**Calculated volume per atom, band gap, density and formation energy of crystals of space group P1**

To get a feel for how such data can be read, we start from a table of 11 crystals of space group P1. Their volume per atom, band gap, density and formation energy were calculated with PBEsol in VASP 6.6.1.

| crystal | volume per atom (Å³) | band gap (eV) | density (g/cm³) | formation energy (eV/atom) |
|---|---|---|---|---|
| AlIn3Bi2P2 | 29.5 | 0.000 | 5.991 | -0.0292 |
| ZnHg2PbTe4 | 32.1 | 0.483 | 7.647 | -0.1839 |
| Ga2In2SbAsP2 | 25.4 | 0.000 | 5.139 | -0.1918 |
| Sn6TeSe3S4 | 26.7 | 0.000 | 5.356 | -0.3712 |
| Li6Sb2SeS5 | 20.0 | 1.942 | 3.117 | -0.9243 |
| Ta3Nb3P2N4 | 12.4 | 0.000 | 10.486 | -0.9432 |
| TiGe3N4O2 | 14.6 | 2.857 | 4.016 | -0.9527 |
| Mg7Zn2CdSe4S6 | 23.3 | 2.057 | 3.280 | -1.1255 |
| HfTiW2O8 | 10.4 | 0.000 | 9.626 | -2.5518 |
| ZrNb2Si3O12 | 15.8 | 0.664 | 3.226 | -2.7555 |
| ScTiInSiO7 | 12.6 | 3.436 | 4.182 | -2.8512 |

As a rule of thumb for this table, a higher formation energy mostly comes with a larger volume per atom, even if not every pair of crystals follows it. Not every pair follows the trend, however. Ta3Nb3P2N4 has a higher formation energy than ZrNb2Si3O12, with -0.9432 eV/atom compared with -2.7555 eV/atom, but its volume per atom of 12.4 Å³ is smaller than the 15.8 Å³ of ZrNb2Si3O12. We see the same kind of exception when we compare HfTiW2O8 with ScTiInSiO7. The formation energy of HfTiW2O8 is higher, -2.5518 eV/atom rather than -2.8512 eV/atom, but its volume per atom is smaller, with 10.4 Å³ for HfTiW2O8 and 12.6 Å³ for ScTiInSiO7. Reading down the column, we find that the volume per atom is largest for ZnHg2PbTe4, at 32.1 Å³, and smallest for HfTiW2O8, at 10.4 Å³.